The band gap and maximum atomic spin moment of crystals of space group R3

For this report, the band gap and maximum atomic spin moment of 6 crystals of space group R3 were calculated with PBE0 using VASP, and the results are collected in the following table. These calculations start from crystal structures which had been relaxed with PBE beforehand. It should be said that the mean atomic mass does not come from the calculations but simply from the formula of each crystal.

| crystal | band gap (eV) | mean atomic mass (u) | max. spin moment of an atom (μB) |
|---|---|---|---|
| LaYCr2O6 | 5.2 | 42.78 | 2.83 |
| AlFeBi2O6 | 3.9 | 59.68 | 4.19 |
| LaFeBi2O6 | 3.8 | 70.87 | 4.19 |
| ScFeBi2O6 | 4.1 | 61.48 | 4.20 |
| YFeBi2O6 | 3.9 | 65.87 | 4.20 |
| LuFeBi2O6 | 4.0 | 74.48 | 4.21 |

Of all the crystals in the table, LuFeBi2O6 has the largest maximum atomic spin moment at 4.21 μB, while LaYCr2O6 has the smallest maximum atomic spin moment at 2.83 μB. Crystals with a larger maximum atomic spin moment tend to have a higher mean atomic mass as well, although this is a general tendency and not a strict rule. When ScFeBi2O6 and LaFeBi2O6 are compared, the tendency is reversed: ScFeBi2O6 has the larger maximum atomic spin moment, 4.20 μB against 4.19 μB, yet its mean atomic mass is lower, 61.48 u against 70.87 u.